### Computed Young's modulus and density for crystals that contain gallium

Calculated values of Young's modulus and density for 14 crystals that contain gallium are collected in the table. The calculations used LDA in SIESTA. The mean atomic mass is not a result of the calculations but follows directly from the formula.

| crystal | Young's modulus (GPa) | mean atomic mass (u) | density (g/cm³) |
|---|---|---|---|
| GaIn3Te2Se2 (Cm) | 37.2 | 103 | 5.652 |
| GaInSe2 (P6_3mc) | 47.4 | 86 | 5.541 |
| Ga2TeSe (R3m) | 50.0 | 87 | 5.492 |
| GaInSb2 (P3m1) | 64.5 | 107 | 5.723 |
| GaInSb2 (R3m) | 65.0 | 107 | 5.713 |
| GaInAs2 (P4/mmm) | 84.9 | 84 | 6.728 |
| GaCuSeS (Cc) | 88.1 | 61 | 5.198 |
| Ga3As2P (I-4m2) | 119.8 | 65 | 5.015 |
| LiGa2Co (Heusler) | 156.4 | 51 | 7.235 |
| ZnGa4CdO8 (F-43m) | 184.2 | 42 | 6.475 |
| Y2GaInN4 (P2/m) | 190.2 | 52 | 6.967 |
| AlGa2InO6 (R3) | 257.1 | 38 | 6.293 |
| Ga2RhRu (Heusler) | 275.5 | 86 | 10.844 |
| GaN (rock salt) | 431.1 | 42 | 7.477 |

In most cases, the mean atomic mass is lower where the Young's modulus is higher. Ga2RhRu runs against this: its Young's modulus is higher than that of LiGa2Co (275.5 GPa against 156.4 GPa), yet its mean atomic mass, 86 u, is higher than the 51 u of LiGa2Co. Taking the 4 crystals that contain selenium as one group, their mean Young's modulus is 55.7 GPa, against 182.9 GPa for the rest. Looking at the Young's modulus alone, the range runs from 37.2 GPa for GaIn3Te2Se2 to 431.1 GPa for GaN.